The table below lists the mean nearest-neighbour distance, density, electronic permittivity and band gap of 13 crystals that contain fluorine, all calculated with PBE in the unnamed plane-wave code.

| crystal | structure | mean nearest-neighbour distance (Å) | density (g/cm³) | electronic relative permittivity | band gap (eV) |
|---|---|---|---|---|---|
| YSc2F9 | P-3m1 | 2.04 | 2.674 | 2.13 | 6.44 |
| KSrCO3F | P-6m2 | 1.85 | 2.928 | 2.31 | 4.10 |
| KInF4 | I-4m2 | 2.14 | 3.510 | 2.12 | 4.02 |
| KZnF3 | cubic perovskite | 2.23 | 3.813 | 2.38 | 3.71 |
| Cs2BrF | R-3m | 3.27 | 3.975 | 2.49 | 4.32 |
| AgHF2 | R-3m | 1.49 | 4.067 | 2.35 | 1.70 |
| SnF2 | P4_12_12 | 2.12 | 4.338 | 3.21 | 3.31 |
| CsTlSnF6 | P3m1 | 2.21 | 4.861 | 2.30 | 4.96 |
| Ba2IBrF2 | P2_1/m | 2.94 | 5.101 | 3.42 | 4.23 |
| CdF2 | P4_2/mnm | 2.26 | 5.198 | 2.58 | 2.92 |
| CaCd3F8 | Pm-3m | 2.38 | 5.311 | 2.69 | 3.48 |
| CdF2 | Pnma | 2.29 | 6.403 | 3.04 | 2.80 |
| Tl2SnF6 | P-3m1 | 2.23 | 6.426 | 2.83 | 4.42 |

- Ba2IBrF2 shows the highest electronic permittivity in this set, 3.42, and KInF4 the lowest, 2.12.
- As a rule of thumb for this table, a higher density goes along with a higher electronic permittivity, though not in every case.
- CsTlSnF6 and KZnF3 break the pattern: CsTlSnF6 has the higher density of the two (4.861 g/cm³ versus 3.813 g/cm³), and still its electronic permittivity (2.30) is lower than that of KZnF3 (2.38).
- Splitting the table helps here: the 3 crystals that contain potassium reach a mean electronic permittivity of 2.27, and the remaining ones 2.70.
- Ba2IBrF2 and CdF2 (P4_2/mnm) match closely in density (5.101 g/cm³ versus 5.198 g/cm³) but are well apart in electronic permittivity, where Ba2IBrF2 has 3.42 and CdF2 (P4_2/mnm) has 2.58.